The change in volume per atom and distance to the site's neighbours below were calculated for 15 point defects in crystals that contain silicon with PBE, using GPAW.

```
crystal    crystal structure                                                               defect  change in volume (%)  mean distance to neighbours (Å)
SiC7                   P-43m                                           Ge-doped, cell of 32 atoms                 5.830                             1.95
Si2Sn                  P-3m1                                            B-doped, cell of 24 atoms                −3.652                             2.24
SiGe                      Cm                                                             16.7% Co                −2.788                             2.27
Ca3SiO5                  R3m                                           Cu-doped, cell of 27 atoms                −1.628                             2.32
Hf2Si2SeS               P4mm                                            C-doped, cell of 24 atoms                −1.776                             2.35
Si4Ge                    R3m                                            P-doped, cell of 30 atoms                −0.639                             2.37
Si3Ge4                   R3m                                           Ga-doped, cell of 42 atoms                 0.129                             2.45
Si2Ge                     Pm                                                             12.5% Ga                 1.724                             2.46
Si3Ge11                  R3m                                            P-doped, cell of 42 atoms                 0.794                             2.47
NiRuSi2               Pmn2_1                                                               25% Al                 2.094                             2.54
WSi2                  I4/mmm  Nb-doped, −2.4% biaxial strain in the (001) plane, cell of 27 atoms                 0.541                             2.62
SiGe3                    R3m                                           Sb-doped, cell of 28 atoms                 2.792                             2.67
Si6GeSn5                P3m1                                           Sb-doped, cell of 36 atoms                 0.518                             2.71
TiSiGe                  Imm2                                                             11.1% Al                 0.176                             2.79
BaSi2              CdI2 type                                           La-doped, cell of 27 atoms                −2.138                             3.25
```

Ge-doped SiC7 tops the table in change in volume per atom with 5.830 %, while B-doped Si2Sn is at the bottom with −3.652 %. Across these crystals, distance to the site's neighbours and change in volume per atom do not follow each other in any clear way.